**Computed maximum gap near the Fermi level and defect formation energy of point defects in crystals that contain oxygen**

This data set holds 7 point defects in crystals that contain oxygen with their maximum gap near the Fermi level and defect formation energy, all calculated with vdW-DF-cx using SIESTA 5.4.2.

| crystal | crystal structure | defect | max. gap near the Fermi level (eV) | defect formation energy (eV) |
|---|---|---|---|---|
| KCaCO3F | P-6m2 | O vacancy, cell of 27 atoms | 3.36 | 4.718 |
| MgZn2O3 | I-4m2 | Zn vacancy, cell of 29 atoms | 1.76 | 6.380 |
| ZrTi2Pb3O9 | Pm | Pb vacancy (8-fold site), cell of 29 atoms | 1.68 | 4.563 |
| Li8PbO6 | R-3 | O vacancy, cell of 29 atoms | 1.18 | 3.562 |
| Ba2TiPbO6 | Fm-3m | Pb-on-Ba antisite, cell of 30 atoms | 1.14 | 4.712 |
| LiCu3O2 | R-3m | O interstitial, cell of 25 atoms | 0.59 | -0.511 |
| Sn3PbO8 | Cmmm | O vacancy (site 1 of 3), cell of 23 atoms | 0.57 | 2.478 |

The Zn vacancy in MgZn2O3 came out with the highest defect formation energy (6.380 eV), while the O interstitial in LiCu3O2 had the lowest (-0.511 eV). A larger maximum gap near the Fermi level tended to go with a higher defect formation energy in this table. The O vacancy in KCaCO3F and the Zn vacancy in MgZn2O3 did not fit this. The maximum gap near the Fermi level of the O vacancy in KCaCO3F was larger (3.36 eV against 1.76 eV), but its defect formation energy, 4.718 eV, was lower than the 6.380 eV of the Zn vacancy in MgZn2O3. Each defect was neutral, and its energy was referenced to the pure elements with which atoms were exchanged.